**Band gap, effective hole mass and formation energy of crystals of space group I4_1/amd**

The table contains 6 crystals of space group I4_1/amd. For each crystal it shows the band gap, effective hole mass and formation energy, calculated with PBEsol in VASP.

<table>
<tr><th>crystal</th><th>band gap (eV)</th><th>hole mass (mₑ)</th><th>formation energy (eV/atom)</th></tr>
<tr><td>SrLi4N2</td><td>1.00</td><td>4.3</td><td>−0.5099</td></tr>
<tr><td>CrCdO4</td><td>2.07</td><td>2.8</td><td>−1.5778</td></tr>
<tr><td>PaYO4</td><td>2.98</td><td>1.1</td><td>−3.8613</td></tr>
<tr><td>NbBS4</td><td>0.49</td><td>0.9</td><td>−0.6417</td></tr>
<tr><td>SrCu2O2</td><td>1.76</td><td>0.7</td><td>−1.4239</td></tr>
<tr><td>YGaN2</td><td>1.54</td><td>0.5</td><td>−0.9417</td></tr>
</table>

As a rule of thumb for this table, the higher the formation energy, the smaller the band gap. Not every pair of crystals follows it. The tendency does not hold for SrLi4N2 and NbBS4. For SrLi4N2, the formation energy is −0.5099 eV/atom and the band gap is 1.00 eV. For NbBS4, they are −0.6417 eV/atom and 0.49 eV. So SrLi4N2 has the higher formation energy but the larger band gap. Of all crystals in the table, PaYO4 has the largest band gap and NbBS4 the smallest.